### Crystals of the WC type: lattice parameter c, basal-plane Drude plasma energy and elastic constant C13

For 10 crystals of the WC type, I calculated the lattice parameter c, basal-plane Drude plasma energy and elastic constant C13 with r2SCAN in the unnamed plane-wave code. The results are in the table below.

| crystal | c (Å) | basal-plane Drude plasma energy (eV) | C13 (GPa) |
|---|---|---|---|
| WN | 2.889 | 8.38 | 282.9 |
| MoN | 2.842 | 7.34 | 240.4 |
| CuIr | 4.288 | 6.87 | 153.8 |
| NbP | 3.325 | 1.93 | 145.0 |
| WP | 3.192 | 5.60 | 173.8 |
| NbAs | 3.459 | 1.70 | 133.7 |
| MoC | 2.818 | 4.36 | 164.3 |
| WC | 2.836 | 3.15 | 174.9 |
| VN | 2.635 | 1.65 | 131.0 |
| AuRu | 4.645 | 6.33 | 169.0 |

The highest elastic constant C13 belongs to WN (282.9 GPa), and the lowest elastic constant C13 to VN (131.0 GPa). The basal-plane Drude plasma energy and the elastic constant C13 tend to rise together: crystals with a higher basal-plane Drude plasma energy mostly show a higher elastic constant C13. For CuIr and WC the tendency is reversed. The basal-plane Drude plasma energy is 6.87 eV for CuIr and 3.15 eV for WC, while the elastic constant C13 is 153.8 GPa and 174.9 GPa, so that the elastic constant C13 of CuIr is lower despite its higher basal-plane Drude plasma energy. The 3 crystals that contain nitrogen have a mean elastic constant C13 of 218.1 GPa, the others one of 159.2 GPa.